Crystals of space group Pm: shear modulus, formation energy and transverse speed of sound

This table shows the shear modulus, formation energy and transverse speed of sound of 11 crystals of space group Pm. None of the values is measured: all were calculated in UPET 0.3.1 with PET-OMat-S.

```
crystal     shear modulus (GPa)  formation energy (eV/atom)  transverse speed of sound (km/s)
Ca2ZnGe3H2                26.19                     -0.3588                             2.481
Zn3Pt3Sn2                 27.34                     -0.3755                             1.514
AlGa3In2P6                40.24                     -0.3733                             3.177
Al6As5P                   40.35                     -0.5018                             3.443
TaNi2PtSi4                48.27                     -0.3434                             2.346
CoNiPt2Ge4                56.96                     -0.3744                             2.285
Co2PdRuGe4                61.99                     -0.2414                             2.662
Cr2Pd3Pt5                 77.14                     -0.1443                             2.229
FeNiP                     78.61                     -0.4964                             3.281
TaNb7C2N2                 88.74                     -0.6679                             3.199
HfTiCN                   159.77                     -1.3727                             4.116
```

Among the crystals in the table, Cr2Pd3Pt5 has the highest formation energy (-0.1443 eV/atom), and HfTiCN has the lowest formation energy (-1.3727 eV/atom). Crystals with a higher transverse speed of sound tend to have a lower formation energy. We should not read too much into this tendency. For Co2PdRuGe4 the transverse speed of sound is 2.662 km/s and for Zn3Pt3Sn2 it is 1.514 km/s, so Co2PdRuGe4 has the higher transverse speed of sound. Its formation energy, however, is higher, at -0.2414 eV/atom against -0.3755 eV/atom.